Crystals of space group P2/m that contain antimony: lattice parameter b, lattice parameter a and bulk modulus

We calculated the lattice parameter b, lattice parameter a and bulk modulus of 14 crystals of space group P2/m that contain antimony with PET-OMat-S, using UPET, and collected the results in the table.

```
crystal     b (Å)  a (Å)  bulk modulus (GPa)
BaCaMg4Sb4  4.763  7.924                  37
Au3PdSb     4.263  5.785                  75
BaCaCd4Sb4  4.821  7.899                  36
FeRuSb4     3.259  5.913                 102
BaSrCd4Sb4  4.856  7.994                  36
BaMgCd4Sb4  4.773  7.856                  36
CrCoSb4     3.280  5.910                  58
BaSrMg4Sb4  4.793  8.057                  37
CoOsSb4     3.318  5.856                 110
MnCoSb4     3.259  5.838                  89
SrCaMg4Sb4  4.728  7.713                  38
CrMoSb4     3.266  6.211                  53
NiSbTe4     4.081  5.515                  39
GaAlSb2     4.418  7.648                  43
```

The 3 crystals that contain cobalt have a mean bulk modulus of 86 GPa, the others one of 48 GPa. There is a clear tendency in the table. Crystals whose bulk modulus is higher usually have a lattice parameter b that is smaller. CrMoSb4 and Au3PdSb break the rule: Au3PdSb has a higher bulk modulus (75 GPa against 53 GPa) and still a larger lattice parameter b (4.263 Å against 3.266 Å).